This table contains 8 films that contain indium. Their ionisation energy and minimum direct gap were computed with LDA in SIESTA 5.4.2. Prior to these calculations, the structures were relaxed with PBE.

```
crystal	crystal structure	film	ionisation energy (eV)	minimum direct gap (eV)
In4AsP2N(11-20)	R3m	6.1 Å	5.037	0.59
Al2InP2N(11-20)	P3m1	5.6 Å	5.207	0.64
In2O3(100)	C2/m	12.9 Å	6.747	0.73
GaIn5As6(010)	Cm	6.5 Å	5.085	0.74
In3As2P(11-20)	P3m1	6.5 Å	5.189	0.84
GaIn2As3(11-20)	P3m1	8.5 Å	5.107	0.87
Sc2InN3(110)	I4/mmm	6.9 Å	4.290	1.10
Al2InN3(11-20)	P3m1	6.5 Å	5.571	1.26
```

The ionisation energy and the minimum direct gap vary largely independently of each other in the table. Although the ionisation energy is almost equal for In4AsP2N(11-20) (5.037 eV) and GaIn2As3(11-20) (5.107 eV), the minimum direct gap differs markedly, being 0.59 eV and 0.87 eV respectively.